# Computed density, elastic constant C33 and elastic constant C12 of crystals of three elements

The following table presents the density, elastic constant C33 and elastic constant C12 of 12 crystals of three elements, as calculated with PET-OMat-S using UPET.

```
crystal    structure  density (g/cm³)  C33 (GPa)  C12 (GPa)
MnNiTe2         R-3m            7.350         71         29
MgIrAs2          R3m            6.358         78         88
Mn2AlAs3       P-6m2            5.879         93         40
LaNi3Sn2      P6/mmm            8.176        207         69
Al3CdNi12     P4/mmm            7.988        224        146
Co2Cu2Ag        R-3m            9.195        227        115
Ni4Cu5Sn3       P3m1            9.207        235        110
Co3Ni3Ru2      P-4m2            9.868        253        129
MgSnN2          R-3m            6.146        315         83
Co5Ni2Pt3       P3m1           13.099        323        160
Si2SnC5         P3m1            4.432        453         99
MnFeCo          P3m1            9.116        473        106
```

The table shows a tendency for the density to increase along with the elastic constant C12, such that crystals with a higher elastic constant C12 mostly have a higher density. Si2SnC5 and MnNiTe2 do not follow the tendency. The elastic constant C12 is 99 GPa for Si2SnC5 and 29 GPa for MnNiTe2, so higher for Si2SnC5, while the density of Si2SnC5 (4.432 g/cm³) is lower than that of MnNiTe2 (7.350 g/cm³). A comparison of averages gives a mean density of 10.319 g/cm³ for the 4 crystals that contain cobalt, against 6.942 g/cm³ for all other entries.